Table of maximum atomic spin moments for crystals of space group Pnma

For this part of the report, 7 crystals of space group Pnma were calculated with LDA in VASP 6.6.1, and their maximum atomic spin moments are given in the table. All crystals had first been relaxed with PBEsol, and these structures were then used for the calculations. The column with the mean atomic mass was added from the formulas and was not an output of the calculations.

```
crystal  mean atomic mass (u)  max. spin moment of an atom (μB)
MnAs                     64.9                              1.59
FeB                      33.3                              1.11
MnB                      32.9                              1.62
MnPd2                    89.3                              3.59
KFeCl3                   40.3                              3.45
MnCoSi                   47.3                              2.41
Co2Si                    48.7                              0.10
```

Of all the crystals in the table, MnPd2 had the largest maximum atomic spin moment (3.59 μB), and Co2Si had the smallest maximum atomic spin moment (0.10 μB). Within this set of crystals, mean atomic mass and maximum atomic spin moment showed no clear connection.